What you see in the table are the formation energy and band gap on the k-point mesh of 19 crystals that contain chromium, calculated with PBE+U using VASP 6.6.1. A gap below 0.1 eV counts as zero. We didn't compute the mean atomic mass. It is set by the formula of each crystal. Calculations like these do not tell us whether all of these crystals can be made, and some exist only on paper.

| crystal | structure | mean atomic mass (u) | formation energy (eV/atom) | gap on the k-point mesh (eV) |
|---|---|---|---|---|
| EuCr4Tl8 | I4/mmm | 153.5 | 0.343 | 0.0 |
| CrAg2O3 | Pnna | 52.6 | -1.053 | 0.0 |
| CrCuAg6F12 | R-3 | 49.5 | -1.723 | 0.3 |
| Na3Li2CrO4 | Pmn2_1 | 19.9 | -1.831 | 1.3 |
| CrAgPtF6 | P31c | 52.1 | -1.885 | 1.1 |
| CrTl4CuF8 | P4/mmm | 77.5 | -2.181 | 0.0 |
| CrCuAgF6 | P4_2nm | 37.5 | -2.190 | 0.0 |
| VCrO4 | Cmcm | 27.8 | -2.352 | 2.0 |
| Ba3CrPtO6 | C2/c | 68.6 | -2.393 | 2.0 |
| LuV4Cr3O12 | C2/m | 36.3 | -2.501 | 0.0 |
| CrAl2CoO6 | R3 | 26.1 | -2.609 | 2.4 |
| ZnCrAlO4 | Imma | 29.8 | -2.643 | 3.5 |
| LiLuCrO4 | P4/nmm | 42.6 | -2.682 | 0.0 |
| CrInF5 | Cmcm | 37.4 | -2.778 | 2.1 |
| Na2CrCoF7 | C2/m | 26.4 | -2.885 | 2.9 |
| KCrSi3O8 | P-1 | 23.3 | -2.939 | 2.7 |
| PrNbCrO6 | C2 | 42.4 | -2.972 | 1.2 |
| K2CrF5 | C2/m | 28.1 | -3.126 | 4.1 |
| Ca3ScCrO6 | R-3c | 28.5 | -3.249 | 3.5 |

As a rough pattern, crystals with a larger band gap on the k-point mesh tend to have a lower formation energy, though not every pair follows it. One pair that breaks the pattern is Na3Li2CrO4 and LiLuCrO4. The band gap on the k-point mesh of Na3Li2CrO4 is 1.3 eV and that of LiLuCrO4 is 0.0 eV, yet the formation energy of Na3Li2CrO4, -1.831 eV/atom, is higher than the -2.682 eV/atom of LiLuCrO4. CrAl2CoO6 and PrNbCrO6 break the pattern too. CrAl2CoO6 has the larger band gap on the k-point mesh of the two (2.4 eV against 1.2 eV), but its formation energy of -2.609 eV/atom is higher than the -2.972 eV/atom of PrNbCrO6.